# Maximum shift of a host atom and defect formation energy of point defects in crystals that contain indium

Calculations with SevenNet-0, run in SevenNet 0.13.0, supplied the maximum shift of a host atom and defect formation energy of the 15 point defects in crystals that contain indium collected in the table below.

| crystal | crystal structure | defect | max. shift of a host atom (Å) | defect formation energy (eV) |
|---|---|---|---|---|
| Sc4In3N7 | R3m | Sc-on-In antisite (site 3 of 3), cell of 42 atoms | 0.052 | −4.39 |
| InAs | zinc blende | In-on-As antisite, cell of 32 atoms | 0.102 | 1.63 |
| In2AsP | P-4m2 | In-on-As antisite, cell of 32 atoms | 0.118 | 1.49 |
| GaIn4As5 | R3m | Ga-on-In antisite (site 1 of 4), cell of 30 atoms | 0.150 | −0.21 |
| Sc4GaInN6 | C2/m | Sc vacancy (site 1 of 2), cell of 23 atoms | 0.170 | 7.40 |
| GaInP2 | Pmn2_1 | P-on-In antisite, −2.25% biaxial strain in the (001) plane, cell of 32 atoms | 0.244 | 0.68 |
| Al2InAs2P | Imm2 | Al vacancy (next to 2 As and 2 P), cell of 29 atoms | 0.282 | 2.81 |
| AlInO3 | R32 | O vacancy (2-fold site), cell of 39 atoms | 0.342 | 4.74 |
| ScAl2InO6 | P-3m1 | Al interstitial, cell of 31 atoms | 0.351 | 4.61 |
| GaInAsN | P3m1 | O interstitial, cell of 37 atoms | 0.400 | −1.12 |
| In3SbAsP | Imm2 | P vacancy, cell of 29 atoms | 0.536 | 1.43 |
| ScInS3 | P6_3/mmc | In interstitial, cell of 31 atoms | 1.323 | −0.09 |
| GaInO3 | P6_3/mmc | F interstitial, cell of 31 atoms | 1.623 | −0.33 |
| In4SbP3 | P-43m | In vacancy, cell of 31 atoms | 2.027 | 1.53 |
| AlGaInSb3 | Imm2 | In interstitial, cell of 31 atoms | 3.124 | 1.40 |

Of all the crystals listed, the Sc vacancy in Sc4GaInN6 has the highest defect formation energy, namely 7.40 eV, and the Sc-on-In antisite in Sc4In3N7 the lowest, namely −4.39 eV. No consistent relation between the defect formation energy and the maximum shift of a host atom emerges from these values. The 4 crystals in the table that contain aluminium have a mean defect formation energy of 3.39 eV, compared with 0.73 eV for the rest.

Each defect is neutral, and its energy is given for atoms traded with the pure elements.